### Calculated volume per atom and elastic constant C12 of crystals of three elements

The table below lists the volume per atom and elastic constant C12 of 9 crystals of three elements, all calculated with SevenNet-l3i5 in SevenNet.

```
crystal           structure  volume per atom (Å³)  C12 (GPa)
Mg5Zn2O7               R-3m                 9.801       95.0
Ti3C2N               I4/mmm                10.050      158.7
Si7PbC8                P3m1                11.351      140.9
Hf2AlC3               P-3m1                11.866      109.8
GeSnO3     cubic perovskite                13.127      111.8
Os4Si3Ge                 R3                13.970      118.0
ThSO                 P4/nmm                17.933       88.0
Ge3Sn3As8                R3                26.600       19.2
Ca3La3Pb2              R-3m                33.301       24.2
```

A higher elastic constant C12 generally goes along with a smaller volume per atom in this set. An example of an exception is provided by Os4Si3Ge and Mg5Zn2O7. The elastic constant C12 is higher for Os4Si3Ge (118.0 GPa) than for Mg5Zn2O7 (95.0 GPa), but the volume per atom is larger for Os4Si3Ge, at 13.970 Å³ against 9.801 Å³. The 3 crystals that contain carbon have a mean volume per atom of 11.089 Å³, compared with 19.122 Å³ for the rest.